## Point defects in crystals that contain oxygen: gap between filled and empty levels and maximum atomic spin moment

The table covers 10 point defects in crystals that contain oxygen. Each row gives the gap between filled and empty levels and maximum atomic spin moment as calculated with HSE06@PBE in GPAW 26.7.0. These runs start from structures that had already been relaxed with PBE.

| crystal | crystal structure | defect | gap between filled and empty levels (eV) | max. spin moment of an atom (μB) |
|---|---|---|---|---|
| CsRbCl2O6 | R3m | Cl vacancy (site 1 of 2), cell of 29 atoms | 3.30 | 0.26 |
| ZrO2 | P4_2/nmc | Sb-doped, cell of 24 atoms | 0.98 | 0.21 |
| GeO2 | P4_32_12 | Ge vacancy, cell of 23 atoms | 2.35 | 0.58 |
| SnSiO4 | C222_1 | Si vacancy, cell of 23 atoms | 2.90 | 0.64 |
| HfO2 | Pbca | Hf vacancy, cell of 23 atoms | 1.50 | 0.40 |
| Si2N2O | Cmc2_1 | Cl-doped, cell of 30 atoms | 1.09 | 0.17 |
| BaCaW2O8 | I-4 | Cl-doped, cell of 24 atoms | 2.18 | 0.64 |
| AlBO3 | R-3c | Ge-doped, cell of 40 atoms | 1.67 | 0.26 |
| CaCdH4O4 | – | H vacancy (site 1 of 2), sheet, cell of 19 atoms | 2.34 | 0.45 |
| SiGeN2O | P2_1 | Sb-doped, cell of 30 atoms | 1.32 | 0.18 |

- There is a tendency for the gap between filled and empty levels to be larger where the maximum atomic spin moment is larger.
- Cl-doped BaCaW2O8 and the Cl vacancy in CsRbCl2O6 go against this: the maximum atomic spin moment of Cl-doped BaCaW2O8 is larger (0.64 μB against 0.26 μB), yet its gap between filled and empty levels is smaller (2.18 eV against 3.30 eV).
- The Cl vacancy in CsRbCl2O6 has the largest gap between filled and empty levels in the table at 3.30 eV, and Sb-doped ZrO2 the smallest gap between filled and empty levels at 0.98 eV.